# Table of maximum gap near the Fermi level and maximum atomic spin moment for point defects in crystals that contain iron

This table collects calculated maximum gap near the Fermi level and maximum atomic spin moment for 7 point defects in crystals that contain iron. All values come from PBE calculations carried out in the unnamed plane-wave code.

| crystal | crystal structure | defect | max. gap near the Fermi level (eV) | max. spin moment of an atom (μB) |
|---|---|---|---|---|
| Fe2PbAs2H2O10 | C2/m | 16.7% Pt | 0.20 | 3.72 |
| FeBiSO2 | P4mm | Fe-on-Bi antisite, cell of 30 atoms | 0.25 | 3.57 |
| HfZnFe2O6 | R3 | Zn vacancy, cell of 39 atoms | 0.26 | 3.53 |
| BiFeO3 | R3c | O vacancy, cell of 29 atoms | 0.32 | 3.48 |
| AlFe2BiO6 | R3 | Al vacancy, cell of 39 atoms | 0.36 | 3.50 |
| FeAgC2O6 | R-3 | O vacancy, cell of 29 atoms | 0.72 | 3.46 |
| NaFeF3 | Cmcm | Li interstitial, cell of 31 atoms | 1.03 | 3.28 |

A larger maximum atomic spin moment generally goes with a smaller maximum gap near the Fermi level in this table, with some exceptions. The tendency does not hold for the Al vacancy in AlFe2BiO6 and the O vacancy in BiFeO3. With a maximum atomic spin moment of 3.50 μB, the Al vacancy in AlFe2BiO6 exceeds the O vacancy in BiFeO3 (3.48 μB), while its maximum gap near the Fermi level of 0.36 eV is larger than the 0.32 eV of the O vacancy in BiFeO3. The maximum atomic spin moment ranges from 3.28 μB for the Li interstitial in NaFeF3 to 3.72 μB for Fe2PbAs2H2O10 with 16.7% Pt.